Here is what I got for 7 crystals that contain silicon. The table lists their formation energy and elastic constant C13, all calculated with MACE-MPA-0 in MACE 0.3.16.

```
crystal     structure  formation energy (eV/atom)  C13 (GPa)
CoPdRuSi6        I4mm                      -0.335        155
CoPt2RuSi8       P4mm                      -0.396        149
Ta2VSiC2         I4mm                      -0.327        136
CoNiSi2Ge2       R-3m                      -0.291        112
WMoSi2Ge2      P4/mmm                      -0.196         90
Si20SnC3         P3m1                       0.215         51
Mn6SiGeC2      P4/mmm                      -0.167         47
```

The elastic constant C13 and the formation energy run against each other fairly well: a higher elastic constant C13 mostly means a lower formation energy, with some exceptions. I'd point to CoPdRuSi6 and CoPt2RuSi8 as one exception. The elastic constant C13 is 155 GPa for CoPdRuSi6 and 149 GPa for CoPt2RuSi8, while the formation energy is -0.335 eV/atom for CoPdRuSi6 and -0.396 eV/atom for CoPt2RuSi8, so the formation energy of CoPdRuSi6 is higher despite its higher elastic constant C13.